This table holds calculated distance to the site's neighbours and change in volume per atom for 12 point defects in crystals that contain sulfur. The calculations were done in MACE 0.3.16 at the MACE-MPA-0+D3(BJ) level.

```
crystal,crystal structure,defect,mean distance to neighbours (Å),change in volume (%)
WMoSe2S2,P-6m2,11.1% Sb,2.5605,1.2
BaYCuS3,Cmcm,"Zn-doped, cell of 36 atoms",2.3536,0.1
ZrHfSeS3,P3m1,"Te-doped, cell of 24 atoms",2.8975,2.4
Ga3InTeS3,P3m1,"Zn-doped, cell of 32 atoms",2.4404,0.3
WMoS4,P-6m2,25% P,2.4261,-1.2
ZrTiSeS3,P3m1,"P-doped, cell of 24 atoms",2.4040,-0.6
Mg6ZnS7,R-3m,5.56% Al,2.4461,-0.6
GaS,P6_3/mmc,6.25% Pb,2.5978,1.8
SnS2,I4_1/amd,"Cl-doped, cell of 24 atoms",2.7774,1.5
Ga3InSe2S2,P3m1,"Zn-doped, cell of 32 atoms",2.3887,-0.9
Ga4SeS3,P3m1,"C-doped, cell of 32 atoms",1.9764,-4.9
Ga4Te3S,Cm,"Si-doped, cell of 32 atoms",2.5394,-0.3
```

Of the crystals in the table, Te-doped ZrHfSeS3 has the largest change in volume per atom (2.4 %) and C-doped Ga4SeS3 the smallest (-4.9 %). In most cases, the crystals with a larger change in volume per atom are also those with a larger distance to the site's neighbours. The tendency does not hold for Zn-doped BaYCuS3 and WMoS4 with 25% P. With 0.1 % against -1.2 %, Zn-doped BaYCuS3 has the larger change in volume per atom, but with 2.3536 Å against 2.4261 Å, its distance to the site's neighbours is smaller. Likewise, Zn-doped Ga3InTeS3 does not follow the tendency when set beside Si-doped Ga4Te3S. Although Zn-doped Ga3InTeS3 has a larger change in volume per atom than Si-doped Ga4Te3S (0.3 % and -0.3 %), its distance to the site's neighbours is smaller, at 2.4404 Å against 2.5394 Å for Si-doped Ga4Te3S.